Young's modulus and bulk modulus for a set of crystals that contain aluminium

The table lists 12 crystals that contain aluminium with their Young's modulus and bulk modulus. We calculate all values with MACE-MPA-0 in MACE 0.3.16.

```
crystal             Young's modulus (GPa)  bulk modulus (GPa)
Sc3AlN4 (Pm-3m)                    383.10               215.8
Al6CoRh3Ru2 (Pmmm)                 309.11               199.3
AlIn3O6 (R32)                      192.58               169.9
AlInPt6 (P4/mmm)                   176.27               204.4
TiAl4Mo (P2/c)                     159.57               149.0
Zr2Ti2Al3Ga (P2/m)                 155.46               112.0
Al7Ni3 (Im-3m)                     153.97               118.5
AlCoCu2 (P4mm)                     140.78               152.4
Al2Pt (P4/mmm)                     111.36               130.7
AlIn2Bi3 (P3m1)                     30.15                33.5
AlSbO4 (I-4)                        29.34                17.5
Al8InPb3 (P-3m1)                    16.77                44.3
```

As a rule, a higher Young's modulus comes with a higher bulk modulus. The rule is a tendency, not a law. AlCoCu2 has a Young's modulus of 140.78 GPa and a bulk modulus of 152.4 GPa. Zr2Ti2Al3Ga has a higher Young's modulus, 155.46 GPa. Its bulk modulus, 112.0 GPa, is nonetheless lower. This pair goes against the trend. The bulk modulus of Sc3AlN4 is 215.8 GPa. This is the highest value here. The lowest value belongs to AlSbO4, at 17.5 GPa.